The table below gives calculated formation energy, density and volume per atom for 12 crystals that contain oxygen, obtained with PBEsol as implemented in the unnamed plane-wave code. Mean atomic masses are included for reference and are derived from the formulae, not from the calculations. These calculations do not show whether all of these crystals can be made, and some of them exist only on paper.

| crystal | formation energy (eV/atom) | density (g/cm³) | volume per atom (Å³) | mean atomic mass (u) |
|---|---|---|---|---|
| Cu8Se3O (F-43m) | 0.15 | 5.259 | 20.03 | 63.4 |
| Ag2HIO (Pnma) | -0.40 | 5.875 | 20.33 | 71.9 |
| Bi4AsIO4 (C2/m) | -0.91 | 9.365 | 19.54 | 110.2 |
| SnO2 (fluorite) | -1.51 | 7.616 | 10.95 | 50.2 |
| WTeO6 (R32) | -1.53 | 6.894 | 12.27 | 50.9 |
| Cr3MoO12 (Pmm2) | -1.61 | 3.359 | 13.72 | 27.7 |
| MgCrO2 (R-3m) | -1.84 | 4.979 | 9.03 | 27.1 |
| BaSrO4 (Cmmm) | -1.95 | 5.358 | 14.92 | 48.2 |
| LiNbCoO4 (P4_322) | -1.98 | 4.950 | 10.68 | 31.8 |
| La4SnPb3O4 (I4mm) | -2.19 | 8.078 | 23.30 | 113.3 |
| ZrTi2Pb3O9 (Cmmm) | -2.40 | 8.232 | 12.81 | 63.5 |
| Rb2KTa2NbO9 (P3m1) | -2.64 | 6.879 | 13.02 | 53.9 |

There is a broad tendency for a higher mean atomic mass to go with a larger volume per atom. SnO2 and Cr3MoO12 go against this tendency. The mean atomic mass of SnO2 is higher (50.2 u compared with 27.7 u), but its volume per atom, at 10.95 Å³, is smaller than the 13.72 Å³ of Cr3MoO12. At 23.30 Å³, the volume per atom of La4SnPb3O4 is the largest in the table, whereas that of MgCrO2, at 9.03 Å³, is the smallest.